Band gaps across crystals that contain oxygen

We calculate the band gaps of 16 crystals that contain oxygen with LDA, running FLEUR, and collect the results in this table. The crystal structures come from an earlier relaxation with PBEsol. The calculations do not produce the mean atomic mass. We compute it from the formula.

| crystal | structure | mean atomic mass (u) | band gap (eV) |
|---|---|---|---|
| CaZr2PbO6 | P4/mmm | 52.6 | 2.832 |
| SiGe3O8 | Immm | 31.2 | 2.220 |
| TaAgO3 | R-3c | 67.4 | 1.709 |
| SrVO3 | cubic perovskite | 37.3 | 0.000 |
| SiGeSn2O8 | Pmmm | 38.8 | 1.006 |
| ZnCdSiGeO6 | R3 | 37.4 | 2.426 |
| CeRuPO | P4/nmm | 72.0 | 0.000 |
| Sr2RuSnO6 | I4/m | 49.1 | 0.000 |
| La5LuO9 | R3 | 67.6 | 3.817 |
| HfO2 | Pca2_1 | 70.2 | 4.278 |
| TiSnPb2O6 | I4mm | 67.7 | 2.450 |
| Ba3CdO4 | Pm-3m | 73.5 | 0.000 |
| Ba2TaBiO6 | C2/m | 76.1 | 2.386 |
| MgZrAl2O6 | P4/mmm | 26.5 | 1.932 |
| ZrHfO4 | Cmmm | 55.6 | 3.570 |
| SrMg2O3 | Immm | 30.7 | 3.290 |

ZnCdSiGeO6 and Ba2TaBiO6 match closely in band gap (2.426 eV against 2.386 eV) and still differ clearly in mean atomic mass (37.4 u against 76.1 u). The mean atomic mass varies without any clear dependence on the band gap.